# Point defects in crystals that contain lithium: maximum gap near the Fermi level and defect formation energy

The following table collects the maximum gap near the Fermi level and defect formation energy for 16 point defects in crystals that contain lithium. Every entry comes from a calculation with PBE in VASP.

| crystal | crystal structure | defect | max. gap near the Fermi level (eV) | defect formation energy (eV) |
|---|---|---|---|---|
| LiMnO2 | Pmmn | Li interstitial, cell of 33 atoms | 0.96 | 0.26 |
| Na5LiF6 | P-3m1 | Li interstitial, cell of 37 atoms | 5.75 | 1.92 |
| LiGaS2 | R3m | Ga interstitial, cell of 29 atoms | 1.41 | 1.34 |
| NaLiC2 | C2 | C vacancy (site 3 of 3), cell of 23 atoms | 0.81 | 3.53 |
| Li2TaNbO6 | R3 | Ta-on-Li antisite (site 1 of 2), cell of 40 atoms | 2.85 | 3.36 |
| LiNbO3 | R3c | O interstitial, cell of 41 atoms | 2.88 | 1.68 |
| Li4BrCl3 | R-3m | Cl-on-Br antisite, cell of 32 atoms | 5.26 | −0.48 |
| LiC | Immm | Li interstitial, cell of 33 atoms | 3.17 | 0.52 |
| Li2HgI4 | P-42m | I vacancy, cell of 27 atoms | 1.42 | 1.87 |
| Na2LiF3 | P-3m1 | F vacancy (next to 3 Li and 3 Na), cell of 23 atoms | 5.23 | 6.70 |
| Na2Li4CdCl8 | I4/mmm | F interstitial, cell of 31 atoms | 2.83 | −0.90 |
| LiO | P6_3/mmc | O vacancy, cell of 31 atoms | 2.21 | 0.76 |
| CsLiH4SO5 | Cm | O vacancy (site 1 of 4), cell of 23 atoms | 4.40 | 3.56 |
| LiCrSeS | R3m | S-on-Se antisite, cell of 28 atoms | 0.99 | −0.29 |
| LiYO2 | P2_1/c | Li-on-Y antisite, cell of 32 atoms | 4.19 | 8.41 |
| Li3N | P6/mmm | Li vacancy (2-fold site), +1% biaxial strain in the (0001) plane, cell of 31 atoms | 1.01 | 2.75 |

- There is no obvious tendency linking defect formation energy and maximum gap near the Fermi level among these crystals.
- Of all the crystals listed, the Li-on-Y antisite in LiYO2 has the highest defect formation energy, 8.41 eV, while the F interstitial in Na2Li4CdCl8 has the lowest, −0.90 eV.
- The C vacancy in NaLiC2 and the O vacancy in CsLiH4SO5 have almost equal defect formation energy, 3.53 eV and 3.56 eV. Their maximum gap near the Fermi level, however, is quite different, 0.81 eV for the C vacancy in NaLiC2 and 4.40 eV for the O vacancy in CsLiH4SO5.

Each defect is neutral, and any atom added or removed is exchanged with its pure element.